Listed below are 9 crystals of three elements together with their Fermi velocity, degree of spin polarisation near the Fermi level and net spin moment per atom, as calculated in FLEUR MaX-R8.1 at the revPBE level. The crystal structures had been relaxed beforehand with a different method, PBEsol.

```
crystal	mean Fermi velocity (×10⁵ m/s)	degree of spin polarisation (%)	net moment per atom (μB)
Cu2PtRh (I-4m2)	2.010	10	0.14
CoNiCu2 (I-4m2)	2.205	72	0.53
MnCoSe (half-Heusler)	2.915	99	1.33
AlFe2Rh (P4/mmm)	2.954	43	1.12
FeCoPt2 (Pmmm)	3.232	59	1.39
CoNiCu (I4mm)	3.282	64	0.73
In2CoCu (P-6m2)	3.526	24	0.21
MnCoTe (half-Heusler)	4.765	100	1.33
ZrCrN2 (P4/mmm)	5.883	18	0.72
```

For the Fermi velocity, the extremes are ZrCrN2 (5.883 ×10⁵ m/s) and Cu2PtRh (2.010 ×10⁵ m/s), the former being the highest and the latter the lowest. We find no clear pattern linking the Fermi velocity to the net spin moment per atom in this set. Of the crystals in the table, 4 contain copper. Their Fermi velocity averages 2.756 ×10⁵ m/s, against 3.950 ×10⁵ m/s for the others. Compare CoNiCu and ZrCrN2: their net spin moments per atom are almost equal, at 0.73 μB and 0.72 μB, whereas their Fermi velocities differ markedly, at 3.282 ×10⁵ m/s and 5.883 ×10⁵ m/s.